**Calculated minimum direct gap and formation energy of crystals of space group Amm2 that contain oxygen**

The data set covers 8 crystals of space group Amm2 that contain oxygen. For each of them the table gives the minimum direct gap and formation energy, calculated with LDA in CP2K 2026.2.

```
crystal,minimum direct gap (eV),formation energy (eV/atom)
ZnSn3O4,1.993,-1.3250
SnSiO3,2.224,-1.3784
GeSnO3,2.765,-1.4121
ZnCdSn4O10,1.029,-1.6617
Mg3Zn5O8,1.387,-2.0399
PbTiO3,2.209,-2.5855
ZrTiPb2O6,2.070,-2.6498
KScTi2O6,2.969,-3.2572
```

I find the highest formation energy for ZnSn3O4 (−1.3250 eV/atom) and the lowest formation energy for KScTi2O6 (−3.2572 eV/atom). Across this table, the formation energy shows no clear dependence on the minimum direct gap. For the 3 crystals that contain titanium, the formation energy averages −2.8308 eV/atom, against −1.5634 eV/atom for the remaining ones.